**Maximum gap near the Fermi level and maximum atomic spin moment for point defects in crystals that contain oxygen**

Below you will find 16 point defects in crystals that contain oxygen, each with its maximum gap near the Fermi level and maximum atomic spin moment. These numbers were calculated, not measured: the method is PBEsol, and the program is the unnamed code.

| crystal | crystal structure | defect | max. gap near the Fermi level (eV) | max. spin moment of an atom (μB) |
|---|---|---|---|---|
| ScVO4 | I4_1/a | 10% Pb | 2.3 | 0.088 |
| SiGeSn2O8 | P2 | In-doped, cell of 48 atoms | 1.9 | 0.090 |
| InGaZnO4 | R3m | F interstitial, cell of 29 atoms | 1.4 | 0.130 |
| LiAlO2 | P4_12_12 | Li vacancy, cell of 31 atoms | 4.6 | 0.142 |
| YGaO3 | P6_3cm | Zn-doped, cell of 30 atoms | 2.8 | 0.153 |
| Li7BiO6 | R3 | Cl-doped, cell of 28 atoms | 1.9 | 0.155 |
| LaGaO3 | R-3c | Pb-doped, cell of 40 atoms | 2.0 | 0.191 |
| TiAl2O5 | Cmcm | Zn-doped, cell of 48 atoms | 2.8 | 0.208 |
| SiO2 | P4_12_12 | Cd-doped, cell of 24 atoms | 4.7 | 0.310 |
| Th2CeO6 | Immm | Ce vacancy, cell of 35 atoms | 1.6 | 0.362 |
| Sr2TaGaO6 | I4/m | N-doped, cell of 30 atoms | 2.9 | 0.507 |
| BSbO4 | I4_1/amd | 25% Mo | 1.5 | 0.525 |
| ZrTiPb2O6 | P4mm | middle pair of Cl dopants, cell of 30 atoms | 2.4 | 0.525 |
| ScAl3O6 | R3 | N-doped, cell of 40 atoms | 3.7 | 0.547 |
| BiVO4 | I4_1/a | close pair of Cl dopants, cell of 24 atoms | 1.9 | 1.023 |
| Ca2Ti2MnO8 | C2/m | H interstitial, cell of 27 atoms | 1.1 | 2.340 |

The maximum gap near the Fermi level runs from 1.1 eV for the H interstitial in Ca2Ti2MnO8 up to 4.7 eV for Cd-doped SiO2. For this set of crystals, there is no clear link between the maximum atomic spin moment and the maximum gap near the Fermi level. We can split the table into two groups: 3 crystals that contain aluminium, with a mean maximum gap near the Fermi level of 3.7 eV, and the rest, with a mean of 2.2 eV.